This table gives the density and volume per atom of 16 crystals that contain iridium. The figures were calculated, using PBE within VASP 6.6.1. The mean atomic mass in the table is not a calculated result. It follows directly from the chemical formula.

```
crystal                    density (g/cm³)  mean atomic mass (u)  volume per atom (Å³)
PtIr2 (cubic Laves)                  19.94                 193.2                  16.1
Pt6IrGe (Fm-3m)                      19.27                 179.4                  15.5
Ir4B (Pm-3m)                         18.89                 155.9                  13.7
RhIr2 (P-6m2)                        18.67                 162.5                  14.4
Ir3F (Cu3Au type)                    17.42                 148.9                  14.2
Ta4IrGe (P6/mmm)                     15.75                 164.8                  17.4
LaCuIr4 (F-43m)                      15.11                 161.9                  17.8
Ir4Mo (Pm-3m)                        14.10                 173.0                  20.4
Rh5Ir (P-62m)                        13.84                 117.8                  14.1
Ag2Ir (R-3m)                         13.81                 136.0                  16.4
IrPb2 (cubic Laves)                  12.76                 202.2                  26.3
IrS (zinc blende)                    10.12                 112.1                  18.4
AlIr3Ge (P6/mmm)                      9.69                 135.3                  23.2
MnIrB3 (cubic perovskite)             6.86                  55.9                  13.5
LiIrP4 (F-43m)                        6.14                  53.8                  14.6
Sr4Ir (Im-3m)                         4.42                 108.5                  40.8
```

There is a tendency, rather than a strict rule, for a higher density to accompany a higher mean atomic mass. Compare Ir4B with IrPb2. The density is 18.89 g/cm³ for Ir4B and 12.76 g/cm³ for IrPb2, so Ir4B has the higher density, but its mean atomic mass is lower: 155.9 u against 202.2 u. Density is mean atomic mass divided by volume per atom. For IrPb2 the volume per atom is 26.3 Å³, larger than the 13.7 Å³ of Ir4B, and this is why IrPb2 ends up less dense even with the heavier atoms.